The table gives the density of states near the Fermi level and outward shift of the neighbours calculated for 17 phosphorus vacancies. The calculations were performed with Quantum ESPRESSO 7.5 at the PBEsol level.

```
crystal   crystal structure                                               defect  DOS within 0.4 eV of the Fermi level (states/eV per atom)  mean outward shift of neighbours (Å)
Al2InPN2               P3m1                          P vacancy, cell of 23 atoms                                                       0.13                                -0.132
B3PN2                  P3m1                          P vacancy, cell of 23 atoms                                                       0.14                                -0.115
Ga2SbP                 P3m1                          P vacancy, cell of 35 atoms                                                       0.16                                -0.557
ScP               rock salt                          P vacancy, cell of 31 atoms                                                       0.25                                 0.068
SrCuP              P6_3/mmc                          P vacancy, cell of 23 atoms                                                       0.26                                 0.254
Au2PbP2                Cmcm                          P vacancy, cell of 29 atoms                                                       0.31                                -0.016
Nb2PC              P6_3/mmc                          P vacancy, cell of 31 atoms                                                       0.37                                 0.032
CaPd2P2              I4/mmm                          P vacancy, cell of 24 atoms                                                       0.41                                 0.069
BaIr2P2              I4/mmm                          P vacancy, cell of 24 atoms                                                       0.44                                -0.009
TaWMoP3                Amm2  P vacancy (next to 2 Mo and 4 Ta), cell of 29 atoms                                                       0.45                                -0.003
ZrP               rock salt                          P vacancy, cell of 31 atoms                                                       0.47                                 0.121
ZrRuP                 P-62m  P vacancy (next to 6 Ru and 3 Zr), cell of 26 atoms                                                       0.48                                -0.034
WP                   I4_1md                          P vacancy, cell of 35 atoms                                                       0.50                                -0.009
NbPS                   Immm                          P vacancy, cell of 29 atoms                                                       0.51                                -0.012
Ti5P4C                 R-3m            P vacancy (site 1 of 2), cell of 29 atoms                                                       0.54                                 0.120
Zr6P2O                 C2/m                          P vacancy, cell of 26 atoms                                                       0.74                                -0.012
SrMn2P2               P-3m1                          P vacancy, cell of 29 atoms                                                       0.77                                -0.045
```

No clear relation between the outward shift of the neighbours and the density of states near the Fermi level is apparent in this table. The smallest outward shift of the neighbours is obtained for the P vacancy in Ga2SbP, with -0.557 Å, and the largest for the P vacancy in SrCuP, with 0.254 Å.